Set: 14 crystals of the WC type. Quantities: lattice parameter a and Fermi velocity. Source: PBE calculations in ABINIT.

| crystal | a (Å) | mean Fermi velocity (×10⁵ m/s) |
|---|---|---|
| SnSb | 3.36 | 11.42 |
| AlCo | 2.73 | 4.54 |
| NbCu | 2.77 | 4.80 |
| CdPt | 2.98 | 6.79 |
| CuPt | 2.73 | 7.28 |
| MoC | 2.92 | 5.50 |
| WP | 3.25 | 6.59 |
| TaC | 3.05 | 3.63 |
| CoPd | 2.70 | 3.19 |
| LiPt | 2.76 | 8.67 |
| TiAl | 2.88 | 2.94 |
| AgIr | 2.75 | 3.01 |
| ZrTe | 3.80 | 2.67 |
| TiCu | 2.71 | 2.69 |

No clear trend links the Fermi velocity to the lattice parameter a here.